Crystals of two elements: calculated band gaps

Calculations with LDA (VWN) in FLEUR provide the band gaps of the 9 crystals of two elements compiled below. The calculations used structures previously relaxed with rev-vdW-DF2. The mean atomic mass requires no calculation, since it is fixed by the chemical formula.

| crystal | structure | mean atomic mass (u) | band gap (eV) |
|---|---|---|---|
| SiC | P-6m2 | 20 | 1.6 |
| AsF5 | I4/m | 28 | 3.3 |
| MnBr2 | R-3m | 72 | 1.1 |
| CrBr3 | R-3 | 73 | 1.1 |
| SnS | P6_3mc | 75 | 0.0 |
| GeSe | Cmcm | 76 | 0.3 |
| GeSe | NiAs type | 76 | 0.0 |
| SnSe | Cmcm | 99 | 0.2 |
| PbSe | Cmcm | 143 | 0.6 |

Across the table, mean atomic mass and band gap tend to run in opposite directions: crystals with a higher mean atomic mass mostly have a smaller band gap. PbSe and SnS depart from this tendency. PbSe has the higher mean atomic mass (143 u against 75 u), yet its band gap (0.6 eV) is larger than that of SnS (0.0 eV). The mean band gap is 0.3 eV among the 4 crystals that contain selenium and 1.4 eV among the remainder.